Calculated density of states near the Fermi level and mean nearest-neighbour distance for films that contain silicon

Below you'll find density of states near the Fermi level and mean nearest-neighbour distance of 6 films that contain silicon, as calculated with PBE+D3 in CP2K 2026.2.

```
crystal              crystal structure                     film  DOS within 0.2 eV of the Fermi level (states/eV per atom)  mean nearest-neighbour distance (Å)
LaSi(001)                         Pnma                    8.9 Å                                                       0.90                                 2.78
Sr5Si5Ge3Sn2(11-20)                  –  11 Å, Sn at the surface                                                       0.43                                 2.73
Sr5Si5Ge3Pb2(11-20)                  –  11 Å, Pb at the surface                                                       0.43                                 2.73
Sr5Zn2Si5Ge3(11-20)                  –  11 Å, Zn at the surface                                                       0.42                                 2.70
Si2Ge3C(100)                      Imm2                    7.2 Å                                                       0.21                                 2.17
Si2GeSnC2(11-20)                  P3m1                    5.3 Å                                                       0.28                                 1.98
```

In general, a larger mean nearest-neighbour distance comes with a higher density of states near the Fermi level in this table. Compare Si2Ge3C(100) with Si2GeSnC2(11-20): Si2Ge3C(100) has the larger mean nearest-neighbour distance, 2.17 Å against 1.98 Å, while its density of states near the Fermi level of 0.21 states/eV per atom is lower than the 0.28 states/eV per atom of Si2GeSnC2(11-20). The highest density of states near the Fermi level in the table belongs to LaSi(001) at 0.90 states/eV per atom, and the lowest to Si2Ge3C(100) at 0.21 states/eV per atom.